Calculations with WC, performed in FLEUR MaX-R8.1, provide the density of states near the Fermi level and net spin moment per atom of the 12 films with (0001) faces shown below. For the relaxation of the structures, which was done first, PBEsol was used.

```
crystal,crystal structure,film,DOS within 0.2 eV of the Fermi level (states/eV per atom),net moment per atom (μB)
VSi2(0001),–,"10 Å, V at the surface",0.69,0.2
Fe3Sn(0001),–,"8 Å, Sn at the surface",0.71,1.7
Co(0001),P6_3/mmc,13.9 Å,0.87,1.6
Co3Mo(0001),P6_3/mmc,8.1 Å,1.06,0.3
Co3Ir2(0001),–,"10 Å, Ir at the surface",1.12,1.0
CoIr2(0001),CdI2 type,19.1 Å,1.26,0.5
Ti6InPb(0001),–,"10 Å, In at the surface",1.32,0.3
Ti6AlPb(0001),–,"10 Å, Al at the surface",1.34,0.3
Co3Rh2(0001),–,"10 Å, Rh at the surface",1.34,1.2
CoNi3(0001),P6_3/mmc,4.0 Å,1.53,0.9
Ni(0001),hcp,16.1 Å,1.98,0.6
Pr2O3(0001),P-3m1,5.9 Å,2.00,0.8
```

Among these crystals, Fe3Sn(0001) shows the largest net spin moment per atom (1.7 μB), while VSi2(0001) shows the smallest (0.2 μB). No clear relation between the net spin moment per atom and the density of states near the Fermi level is apparent in this table.